The table below lists the band gaps of 10 crystals of space group C2, as calculated with PBE in GPAW with local orbitals. The geometries were not optimized anew: they had been relaxed beforehand with PBEsol. The mean atomic mass is given for reference. It is determined by the formula rather than by the calculations.

```
crystal	band gap (eV)	mean atomic mass (u)
MgZnHg2Se4	0.337	100.84
LiAl4Cu3O8	1.221	27.09
LiAl4Ag3O8	1.332	35.40
HfTiO4	2.444	48.39
GeSn3F8	3.276	48.40
Si3SnO8	3.578	27.58
Ge3SnF8	3.662	40.72
TiSi3O8	4.249	21.68
Si3GeO8	4.904	23.74
ZrSi3O8	5.221	25.29
```

Of the crystals in the table, ZrSi3O8 has the largest band gap, at 5.221 eV, and MgZnHg2Se4 the smallest, at 0.337 eV. A general tendency may be observed here: the higher the mean atomic mass, the smaller, as a rule, the band gap. The tendency does not hold in every case. Compare GeSn3F8 and LiAl4Cu3O8: the former has the higher mean atomic mass (48.40 u against 27.09 u), but its band gap is larger (3.276 eV against 1.221 eV). Consider, too, ZrSi3O8 and TiSi3O8. Here ZrSi3O8 has the higher mean atomic mass, 25.29 u against 21.68 u, while its band gap of 5.221 eV is larger than that of TiSi3O8 (4.249 eV). The crystals LiAl4Cu3O8 and Si3SnO8 have nearly the same mean atomic mass (27.09 u and 27.58 u) but clearly different band gaps (1.221 eV and 3.578 eV). For the 4 crystals that contain silicon, the mean band gap amounts to 4.488 eV, compared with 2.045 eV for the remainder of the table.

As a rule, PBE underestimates band gaps in comparison with measurement.